# Calculated densities of states near the Fermi level for crystals that contain yttrium

We ran PBEsol calculations in VASP on 11 crystals that contain yttrium, and the table shows the resulting densities of states near the Fermi level. The crystal structures used here had been relaxed beforehand with PBE. The mean atomic mass is not a result of the calculations but follows directly from the chemical formula.

| crystal | structure | DOS within 0.2 eV of the Fermi level (states/eV per atom) | mean atomic mass (u) |
|---|---|---|---|
| Y2Re4SiGeC2 | Amm2 | 0.50 | 104.7 |
| KYAg8 | C2/m | 0.33 | 99.1 |
| YGa2 | P6/mmm | 0.43 | 76.1 |
| YMnAs2 | P4/nmm | 0.44 | 73.4 |
| LiYGa4 | P-6m2 | 0.10 | 62.5 |
| BaYFeCuO5 | P4mm | 0.21 | 47.3 |
| YCo2B2 | I4/mmm | 0.34 | 45.7 |
| LaYFe2O6 | P4/mmm | 0.49 | 43.5 |
| Y2AlRuO6 | Fm-3m | 0.39 | 40.2 |
| YBe2BrN2 | P-6m2 | 0.35 | 35.8 |
| Y2TiAlO6 | Fm-3m | 0.43 | 34.9 |

Knowing the density of states near the Fermi level of a crystal here does not tell you much about its mean atomic mass, since the two are not related in any obvious way. Of all the crystals in the table, Y2Re4SiGeC2 has the highest density of states near the Fermi level at 0.50 states/eV per atom, while LiYGa4 has the lowest at 0.10 states/eV per atom.